# Calculated band gap and effective hole mass of crystals of four elements

Listed below are 9 crystals of four elements, each with its band gap and effective hole mass, all calculated with r2SCAN as implemented in the unnamed plane-wave code.

```
crystal,structure,band gap (eV),hole mass (mₑ)
GaCdSbSe,R3m,0.6,0.100
Li4Cu3AgS4,I-42m,0.6,0.403
Zr4PdPt3Ge4,P-43m,1.1,0.393
Al3In2AsP4,R3m,1.7,0.289
AlGaHgSe4,I-4,1.8,0.406
HfTiSn2O6,I4mm,1.8,0.518
Zn4TeSe2S,I-42m,1.9,0.334
NaLiTa2O6,R32,3.5,2.415
MgInPO5,P2_1/c,3.5,4.203
```

In general, the band gap increases with the effective hole mass, although the correspondence is not strict. Li4Cu3AgS4 departs from this trend. Its effective hole mass is larger than that of Al3In2AsP4 (0.403 mₑ against 0.289 mₑ), yet its band gap is smaller (0.6 eV against 1.7 eV). With an effective hole mass of 0.403 mₑ, Li4Cu3AgS4 closely matches AlGaHgSe4 (0.406 mₑ), but the band gap of Li4Cu3AgS4, 0.6 eV, is clearly distinct from the 1.8 eV of AlGaHgSe4. Of the crystals in the table, 3 contain oxygen. Their mean band gap is 2.9 eV, while that of the remaining crystals is 1.3 eV.